# Films that contain fluorine and their mean nearest-neighbour distance, minimum direct gap, electron affinity and ionisation energy

This table lists mean nearest-neighbour distance, minimum direct gap, electron affinity and ionisation energy for 8 films that contain fluorine, all calculated with PBEsol+D3(BJ) in SIESTA.

```
crystal        crystal structure                     film  mean nearest-neighbour distance (Å)  minimum direct gap (eV)  electron affinity (eV)  ionisation energy (eV)
SrF2(111)               fluorite                   13.3 Å                               2.4695                      6.9                    0.58                     7.4
RbLaF4(11-20)               R-3m                    4.2 Å                               2.3541                      6.4                    0.62                     7.0
LuOF(0001)                  R-3m                    6.2 Å                               2.2352                      5.1                    1.78                     6.4
KSbF6(001)                 Fm-3m                    9.0 Å                               2.0053                      4.8                    4.67                     9.5
LaOF(0001)                  R-3m                   20.1 Å                               2.4345                      4.1                    1.52                     5.6
LaAgF4(11-20)               R-3m                    8.3 Å                               2.3317                      2.7                    2.43                     5.1
RbAgF2(001)                    –  11 Å, Ag at the surface                               2.4767                      2.6                    4.46                     6.3
ZnHgF4(100)                 Cmmm                    3.5 Å                               2.1076                      1.1                    5.71                     6.6
```

Crystals with a larger electron affinity mostly have a smaller minimum direct gap. It doesn't hold for KSbF6(001) compared with LaAgF4(11-20). Its electron affinity is larger (4.67 eV against 2.43 eV), yet its minimum direct gap, at 4.8 eV, is larger than that of LaAgF4(11-20), at 2.7 eV. The range of minimum direct gap runs from 1.1 eV for ZnHgF4(100) up to 6.9 eV for SrF2(111).